Calculated values of volume per atom, density and isotopically pure lattice thermal conductivity at 300 K across crystals of three elements

We compute the volume per atom, density and isotopically pure lattice thermal conductivity at 300 K of 6 crystals of three elements with PET-OMat-S+D3(BJ), using UPET, and collect the results in the table below. The mean atomic mass does not come from the calculations but follows directly from the formula.

| crystal | structure | mean atomic mass (u) | volume per atom (Å³) | density (g/cm³) | lattice thermal conductivity at 300 K, single isotopes (W/(m K)) |
|---|---|---|---|---|---|
| Sc2GaN3 | P-3m1 | 33.61 | 10.672 | 5.230 | 11 |
| TiPdGe | half-Heusler | 75.64 | 17.043 | 7.370 | 30 |
| In4SbP3 | P-43m | 84.25 | 27.790 | 5.034 | 16 |
| MgZn3Te4 | P-43m | 91.36 | 29.372 | 5.165 | 11 |
| Ga5InSb6 | P3m1 | 99.50 | 29.856 | 5.534 | 6 |
| Rb2PtTe2 | Immm | 124.24 | 34.123 | 6.046 | 2 |

The order by mean atomic mass and the order by volume per atom coincide for every crystal in the table. Of all entries, Rb2PtTe2 shows the largest volume per atom, at 34.123 Å³, while Sc2GaN3 shows the smallest volume per atom, at 10.672 Å³.